### Results for crystals of space group R3m that contain phosphorus: calculated lattice parameter a and effective hole mass

The table below lists the lattice parameter a and effective hole mass of 8 crystals of space group R3m that contain phosphorus, calculated with PBE in CP2K. It should be added that the mean atomic mass follows from the formula alone and is not an outcome of the calculations.

| crystal | a (Å) | mean atomic mass (u) | hole mass (mₑ) |
|---|---|---|---|
| Al4GaP5 | 3.8986 | 33.3 | 0.321 |
| ScAlP2 | 3.9943 | 33.5 | 0.589 |
| GaAlP2 | 3.8988 | 39.7 | 0.286 |
| Al4As3P | 4.0193 | 45.5 | 0.261 |
| Al4SbAsP2 | 4.0600 | 45.8 | 0.270 |
| AlGa3As2P2 | 3.9823 | 56.0 | 0.153 |
| Al4In3As3P4 | 4.0959 | 57.2 | 0.201 |
| Ga5As4P | 4.0407 | 67.9 | 0.062 |

Of all entries, ScAlP2 has the largest effective hole mass and Ga5As4P the smallest effective hole mass, at 0.589 mₑ and 0.062 mₑ respectively. For most pairs of crystals in the table, the one with the larger effective hole mass has the lower mean atomic mass.

One departure from the trend concerns ScAlP2 and Al4GaP5. With 0.589 mₑ against 0.321 mₑ, ScAlP2 has the larger effective hole mass, but its mean atomic mass (33.5 u) is higher than that of Al4GaP5 (33.3 u). Taking separately the 5 crystals that contain arsenic, one finds a mean effective hole mass of 0.189 mₑ for them and of 0.399 mₑ for the rest.